This table holds calculated values, not measured ones: the density of states near the Fermi level and volume per atom of 16 crystals that contain phosphorus, obtained with PBEsol in Quantum ESPRESSO 7.5.

| crystal | structure | DOS within 0.2 eV of the Fermi level (states/eV per atom) | volume per atom (Å³) |
|---|---|---|---|
| InBP2 | R3m | 0.10 | 17.83 |
| GaBAsP | P3m1 | 0.12 | 16.63 |
| In2PN | R3m | 0.13 | 20.18 |
| CaCuP | P6_3/mmc | 0.17 | 17.81 |
| NiMoP2 | P6_3/mmc | 0.28 | 13.12 |
| Cu6AsP | P4/mmm | 0.30 | 12.02 |
| TiP | P6_3/mmc | 0.35 | 14.98 |
| GaP | NiAs type | 0.36 | 16.63 |
| Mg3Ni3P4 | P-43m | 0.38 | 15.89 |
| WP | Pnma | 0.40 | 14.27 |
| Li2PbBiP | P4mm | 0.41 | 23.85 |
| BaPd2GeP | P4mm | 0.43 | 19.63 |
| NbPF | Cmmm | 0.45 | 15.93 |
| ScPb2PS6 | Fm-3m | 0.46 | 20.44 |
| PdPtP | P-62m | 0.58 | 14.45 |
| ScCu2PS2 | I4/mmm | 0.74 | 17.73 |

The volume per atom ranges from 12.02 Å³ for Cu6AsP to 23.85 Å³ for Li2PbBiP. The volume per atom and the density of states near the Fermi level do not appear to be related in any clear way here. Compare In2PN with ScPb2PS6. With 20.18 Å³ and 20.44 Å³, the two are almost alike in volume per atom, yet the density of states near the Fermi level is 0.13 states/eV per atom for In2PN and 0.46 states/eV per atom for ScPb2PS6.